**Computed ionisation energy, electron affinity and band gap for single layers that contain oxygen**

For 9 single layers that contain oxygen, we calculated the ionisation energy, electron affinity and band gap with r2SCAN in VASP 6.6.1, and the results are collected in the table below. All calculations were performed on structures relaxed beforehand with PBEsol.

```
crystal	ionisation energy (eV)	electron affinity (eV)	band gap (eV)
GeSiO3	6.25	1.422	4.8
Sb2O3	5.93	1.971	4.0
SnO	5.69	2.827	2.9
ZrHfO4	8.23	3.147	5.1
ZnO	4.84	3.441	1.4
TiGeO3	6.03	4.042	2.0
NbI2O	5.49	4.258	1.2
ZrSnO4	8.38	5.098	3.3
ZrMo2O8	9.21	5.499	3.7
```

Of all entries, ZrHfO4 has the largest band gap (5.1 eV) and NbI2O the smallest (1.2 eV). A higher ionisation energy is, for most entries, accompanied by a larger band gap.

One departure from this trend involves ZrSnO4 and GeSiO3: although the ionisation energy of ZrSnO4 is higher (8.38 eV versus 6.25 eV), its band gap, 3.3 eV, is smaller than that of GeSiO3, 4.8 eV. In ZrMo2O8 and ZrHfO4 we find one more exception: ZrMo2O8 has the higher ionisation energy (9.21 eV vs. 8.23 eV), while its band gap is smaller (3.7 eV vs. 5.1 eV). Separating the 3 crystals that contain zirconium from the rest gives mean band gaps of 4.0 eV and 2.7 eV, respectively.